Calculated layer spacing, density of states near the Fermi level and mean nearest-neighbour distance for 6 sheets that contain scandium (PBE+D3(BJ), GPAW 26.7.0).

| crystal | form | layer spacing (Å) | DOS within 0.2 eV of the Fermi level (states/eV per atom) | mean nearest-neighbour distance (Å) |
|---|---|---|---|---|
| ScNbSe4 | 2 layers | 5.98 | 0.17 | 2.5945 |
| YScCl2 | 2 layers | 9.18 | 1.09 | 2.5950 |
| Sc2Bi2As3I3 | 2 layers | 9.64 | 0.16 | 2.7948 |
| ScNbSe2S2 | 2 layers | 6.09 | 0.18 | 2.5177 |
| ScNbS4 | 2 layers | 5.61 | 0.11 | 2.4588 |
| ScCuAsCl | 3 layers | 6.98 | 0.93 | 2.4602 |

On the whole, crystals with a larger mean nearest-neighbour distance also have a larger layer spacing, though not without exception. ScNbSe4 goes against this: its mean nearest-neighbour distance is larger than that of ScCuAsCl (2.5945 Å against 2.4602 Å), yet its layer spacing of 5.98 Å is smaller than the 6.98 Å of ScCuAsCl.

Sc2Bi2As3I3 has the largest mean nearest-neighbour distance, at 2.7948 Å. ScNbS4 has the smallest, at 2.4588 Å. Matching mean nearest-neighbour distance does not mean matching layer spacing here. ScNbSe4 (2.5945 Å) has a layer spacing of 5.98 Å, YScCl2 (2.5950 Å) one of 9.18 Å.